# Table of substitution energy and change in volume per atom for point defects in crystals that contain copper

The values in the following table are substitution energy and change in volume per atom for 15 point defects in crystals that contain copper, all computed with PET-OMAD-S in UPET 0.3.1.

| crystal | crystal structure | defect | substitution energy (eV) | change in volume (%) |
|---|---|---|---|---|
| Cu2SeBr | R3m | Cl-doped, cell of 28 atoms | −0.17 | −1.087 |
| AlCu | R-3m | Ga-doped, cell of 32 atoms | 0.11 | −0.044 |
| CuAu5Sn6 | C2/m | Ag-doped, cell of 36 atoms | 0.44 | −0.043 |
| InCu2Ag3 | P-6m2 | Au-doped, cell of 24 atoms | −0.17 | 0.001 |
| Ga2CuAsSe2 | I-4m2 | Ge-doped, cell of 54 atoms | 0.67 | 0.108 |
| Y2Ga8Cu | P4/mmm | Ge-doped, cell of 33 atoms | 0.03 | 0.124 |
| ZnCu2GeTe4 | I-4 | Au-doped, cell of 40 atoms | 0.90 | 0.197 |
| Cu2GeTeS2 | Imm2 | As-doped, cell of 30 atoms | 1.11 | 0.833 |
| AlCuTe2 | I-42d | Cd-doped, cell of 32 atoms | 0.34 | 0.939 |
| Ti2CuS4 | spinel | Ga-doped, cell of 28 atoms | 0.11 | 1.249 |
| Al5CuW2 | P4/mmm | In-doped, cell of 32 atoms | 1.24 | 1.313 |
| CaCu2O3 | Pmmn | Au-doped, cell of 48 atoms | 1.37 | 1.320 |
| KCu4As2 | R-3m | Sn-doped, cell of 28 atoms | 0.61 | 1.954 |
| BaScCuSe3 | Cmcm | I-doped, cell of 36 atoms | 1.21 | 2.120 |
| AlCuSn2O6 | R3 | Cd-doped, cell of 40 atoms | 4.49 | 3.096 |

Crystals with a higher substitution energy tend to have a larger change in volume per atom as well, though not in every case. Compare Ge-doped Ga2CuAsSe2 and Ga-doped Ti2CuS4: substitution energy 0.67 eV and 0.11 eV, change in volume per atom 0.108 % and 1.249 %. Here the crystal with the higher substitution energy has the smaller change in volume per atom, against the trend. The largest change in volume per atom in the table belongs to Cd-doped AlCuSn2O6 (3.096 %), the smallest to Cl-doped Cu2SeBr (−1.087 %).